### Mean nearest-neighbour distance, maximum atomic spin moment and density for crystals of four elements

The table lists 18 crystals of four elements with their mean nearest-neighbour distance, maximum atomic spin moment and density, calculated with PBEsol in VASP. Mean atomic masses are taken from the formulas, not from the calculations.

```
crystal      structure  mean nearest-neighbour distance (Å)  max. spin moment of an atom (μB)  mean atomic mass (u)  density (g/cm³)
CeIn3Ag2Rh       P-4m2                                2.791                             0.616                   115              8.7
Co3Ni3PtW        P-4m2                                2.506                             0.914                    91             13.2
K3Re2Br10O      I4/mmm                                2.567                             1.099                    82              4.5
HfNb2MnP2       Pmn2_1                                2.480                             1.882                    80              9.0
MnCo5NiPt         Immm                                2.502                             2.880                    75             11.1
Fe4Co2NiPt        Cmmm                                2.464                             2.603                    74             10.7
LaZnCo2Ni2        Ama2                                2.495                             1.115                    73              8.5
Co2NiPd3Si3         Pm                                2.294                             0.497                    64              8.6
Hf4Cu3SnO12       Im-3                                2.032                             0.578                    61              8.8
Sr2LaRuO6          R-3                                2.106                             1.969                    51              5.8
MnNiPd2O4         P2/m                                1.935                             2.694                    49              7.6
MgTiPBr           Pmm2                                2.457                             1.340                    46              3.0
Li4Mn4As3P        Amm2                                2.434                             1.667                    42              5.0
Zr2Ti2CrN5        Immm                                2.133                             2.479                    40              6.4
InNi2PO6            R3                                1.825                             1.392                    36              6.2
Fe2CoNiB4         Pmm2                                1.956                             0.720                    34              7.4
Li2MnFeO4           P2                                1.970                             3.578                    24              4.5
Mg14MnCuO16     P4/mmm                                2.083                             4.048                    22              3.9
```

Of all entries, the mean nearest-neighbour distance is largest for CeIn3Ag2Rh, at 2.791 Å, and smallest for InNi2PO6, at 1.825 Å. A larger mean nearest-neighbour distance tends to go with a higher mean atomic mass, though not in every case.

Li4Mn4As3P and Hf4Cu3SnO12 run against this. Li4Mn4As3P has the larger mean nearest-neighbour distance (2.434 Å against 2.032 Å), but its mean atomic mass, 42 u, is lower than the 61 u of Hf4Cu3SnO12. An exception is also observed between Mg14MnCuO16 and MnNiPd2O4. With mean nearest-neighbour distance values of 2.083 Å and 1.935 Å, the larger mean nearest-neighbour distance belongs to Mg14MnCuO16. However, the mean atomic mass of Mg14MnCuO16 (22 u) is lower than that of MnNiPd2O4 (49 u).